Crystals of space group R3m: volume per atom, minimum optical phonon frequency and shear modulus

For 14 crystals of space group R3m, the table gives volume per atom, minimum optical phonon frequency and shear modulus. The values come from MACE-MPA-0 calculations run in MACE 0.3.16.

| crystal | volume per atom (Å³) | min. optical phonon at Γ (cm⁻¹) | shear modulus (GPa) |
|---|---|---|---|
| Cd3Hg2Te5 | 36.898 | 17.67 | 12.79 |
| ZnHg4S5 | 25.699 | 20.66 | 16.26 |
| MgZn2Cd2Te5 | 33.526 | 21.41 | 14.37 |
| CuAgIBr | 29.604 | 28.76 | 8.12 |
| GdTlTeSe | 33.168 | 37.00 | 17.93 |
| LuTlSeS | 27.020 | 40.09 | 25.91 |
| CuGeSbSe | 25.287 | 47.99 | 19.58 |
| Zn2TeS | 24.699 | 51.53 | 21.08 |
| NiAg2Ru | 15.142 | 53.27 | 47.64 |
| Ga3In2N5 | 13.393 | 56.51 | 63.76 |
| Ge2TeSe | 25.831 | 68.18 | 12.49 |
| Ge4SeS7 | 20.293 | 82.32 | 30.71 |
| AlGaCO | 12.308 | 132.94 | 54.00 |
| TiVSiC | 12.402 | 159.77 | 71.39 |

Crystals with a higher shear modulus mostly have a smaller volume per atom. The trend does not hold for GdTlTeSe and Ge2TeSe. Although the shear modulus of GdTlTeSe is higher (17.93 GPa versus 12.49 GPa), its volume per atom is larger (33.168 Å³ versus 25.831 Å³).

Cd3Hg2Te5 and CuAgIBr are another exception. Cd3Hg2Te5 has the higher shear modulus (12.79 GPa against 8.12 GPa), yet its volume per atom is larger, at 36.898 Å³ compared with 29.604 Å³. A mean shear modulus of 15.73 GPa holds for the 5 crystals that contain tellurium, against 37.49 GPa for the rest.